### Calculated values of density, Debye temperature and bulk modulus for crystals that contain indium

For 11 crystals that contain indium, the table gives the density, Debye temperature and bulk modulus as we calculate them with MACE-MPA-0, using MACE 0.3.16.

| crystal | density (g/cm³) | elastic Debye temperature (K) | bulk modulus (GPa) |
|---|---|---|---|
| AlGaIn4Sb6 (Pm) | 5.25 | 197.6 | 43.7 |
| GaIn3Sb3P (Amm2) | 5.21 | 200.0 | 44.3 |
| AlInSe2 (P4/mmm) | 5.31 | 227.1 | 45.5 |
| Al2Ga5InAs8 (Cm) | 4.77 | 290.7 | 65.5 |
| Li2In2SiGe3O12 (P1) | 4.55 | 448.4 | 90.4 |
| InB5Sb4P2 (P3m1) | 5.34 | 353.6 | 110.0 |
| AlInAg2O4 (P-31m) | 6.60 | 399.3 | 132.0 |
| YSc2In3N6 (Cm) | 6.54 | 527.7 | 158.8 |
| YSc4In3N8 (Pm) | 6.05 | 601.2 | 169.2 |
| In2Fe9GeC3 (P-3m1) | 8.15 | 514.6 | 211.8 |
| Nb3InN4 (Pm-3m) | 8.08 | 399.3 | 291.5 |

- Crystals with a higher bulk modulus mostly have a higher Debye temperature as well.
- Nb3InN4 and YSc2In3N6 go against this tendency. The bulk modulus of Nb3InN4 is higher (291.5 GPa against 158.8 GPa), yet its Debye temperature is lower (399.3 K against 527.7 K).
- Nb3InN4 has the highest bulk modulus in the table, 291.5 GPa, and AlGaIn4Sb6 has the lowest bulk modulus, 43.7 GPa.